## Computed density and lattice parameter a across crystals with the hcp structure

We report the density and lattice parameter a of 11 crystals with the hcp structure, calculated at the r2SCAN+D3(BJ) level with GPAW.

| crystal | density (g/cm³) | a (Å) |
|---|---|---|
| Ag | 10.6 | 2.8677 |
| Na | 1.1 | 3.6846 |
| Be | 1.9 | 2.2500 |
| Cd | 8.9 | 2.9612 |
| Li | 0.6 | 3.0279 |
| In | 7.4 | 3.3428 |
| Tl | 11.7 | 3.5330 |
| Mg | 1.8 | 3.1557 |
| Lu | 10.2 | 3.4779 |
| As | 6.2 | 3.6088 |
| Sn | 7.5 | 3.3743 |

We find the smallest lattice parameter a for Be, 2.2500 Å, and the largest for Na, 3.6846 Å. No clear relation between density and lattice parameter a is apparent in this table.